I ran HSE06 calculations in the unnamed code for 7 crystals of space group Pnma, and the table gives the lattice parameter b and density of states near the Fermi level that came out of them.

| crystal | b (Å) | DOS within 0.2 eV of the Fermi level (states/eV per atom) |
|---|---|---|
| TiSi | 3.62 | 0.179 |
| PtSi | 3.60 | 0.178 |
| PdGe | 3.48 | 0.258 |
| NiGe | 3.38 | 0.188 |
| MoAs | 3.34 | 0.348 |
| RuSi | 2.92 | 0.407 |
| CoSi | 2.84 | 0.166 |

The density of states near the Fermi level ranges from 0.166 states/eV per atom for CoSi to 0.407 states/eV per atom for RuSi. The lattice parameter b and the density of states near the Fermi level do not appear to be related in any clear way here.